## A table of mean nearest-neighbour distance, band gap, layer spacing and energy above the bulk for sheets that contain selenium

Each row is one of 10 sheets that contain selenium, and the columns give its mean nearest-neighbour distance, band gap, layer spacing and energy above the bulk as calculated with r2SCAN+D3(BJ)-ATM using the unnamed plane-wave code.

```
crystal           form  mean nearest-neighbour distance (Å)  band gap (eV)  layer spacing (Å)  energy above the bulk (J/m²)
PtTeSe        3 layers                                2.599           0.00               5.26                           0.5
TiSnSe2S2     2 layers                                2.513           0.00               6.07                           0.3
NbMoSe4       3 layers                                2.547           0.00               6.41                           0.4
HfTaSe4       2 layers                                2.612           0.00               6.28                           0.3
Bi2Sb2Te3Se3  2 layers                                2.909           0.80              10.19                           0.3
ZrHf2Se6      3 layers                                2.672           0.82               6.25                           0.3
Sn4Se5S3      3 layers                                2.635           1.06               6.19                           0.3
MoSeS         4 layers                                2.441           1.17               6.49                           0.3
Sn2SeS3       2 layers                                2.592           1.35               6.10                           0.2
InSe          2 layers                                2.645           1.52               8.52                           0.2
```

In most cases a crystal with a higher energy above the bulk than another has a smaller band gap.